Below are 7 crystals that contain aluminium with their mean nearest-neighbour distance and density of states near the Fermi level, calculated with PBEsol using GPAW.

| crystal | mean nearest-neighbour distance (Å) | DOS within 0.2 eV of the Fermi level (states/eV per atom) |
|---|---|---|
| TaNbAl6 (P4/mmm) | 2.708 | 0.133 |
| Al2CuRu (Cmme) | 2.537 | 0.482 |
| Al3Pd2 (P-3m1) | 2.535 | 0.234 |
| Al3AsP2 (P-3m1) | 2.529 | 0.296 |
| Al4CoNi2Cu (Pmmm) | 2.477 | 0.461 |
| AlCo (NiAs type) | 2.469 | 0.842 |
| Al3Fe5 (Cmmm) | 2.429 | 0.975 |

As a rule, a larger mean nearest-neighbour distance comes with a lower density of states near the Fermi level here, with some exceptions. The tendency does not hold for Al2CuRu and Al3AsP2. With 2.537 Å, Al2CuRu has a larger mean nearest-neighbour distance than Al3AsP2 (2.529 Å), while its density of states near the Fermi level, 0.482 states/eV per atom, is higher than that of Al3AsP2 (0.296 states/eV per atom). The density of states near the Fermi level is highest for Al3Fe5 (0.975 states/eV per atom) and lowest for TaNbAl6 (0.133 states/eV per atom).